For 7 crystals of space group Imm2, isotopically pure lattice thermal conductivity at 300 K and bulk modulus were calculated with PBEsol using the unnamed plane-wave code. The results are tabulated below. Calculations of this kind do not show whether all of these crystals can be made, and some exist only on paper.

| crystal | lattice thermal conductivity at 300 K, single isotopes (W/(m K)) | bulk modulus (GPa) |
|---|---|---|
| Al2Ga2InN5 | 78 | 180.9 |
| CuSi2P3 | 28 | 105.4 |
| Al5Sb3As2 | 28 | 59.9 |
| In3Sb2P | 10 | 49.0 |
| GaIn4Sb2P3 | 8 | 57.2 |
| AuSi2P3 | 8 | 103.4 |
| Cd3TeSeS | 4 | 50.6 |

- The isotopically pure lattice thermal conductivity at 300 K and the bulk modulus largely follow each other: a higher isotopically pure lattice thermal conductivity at 300 K usually comes with a higher bulk modulus.
- Against this tendency, In3Sb2P has a higher isotopically pure lattice thermal conductivity at 300 K than GaIn4Sb2P3 (10 W/(m K) against 8 W/(m K)) and still a lower bulk modulus (49.0 GPa against 57.2 GPa).
- The bulk modulus is highest for Al2Ga2InN5, at 180.9 GPa, and lowest for In3Sb2P, at 49.0 GPa.
- The 3 crystals that contain antimony have a mean bulk modulus of 55.4 GPa, the others one of 110.1 GPa.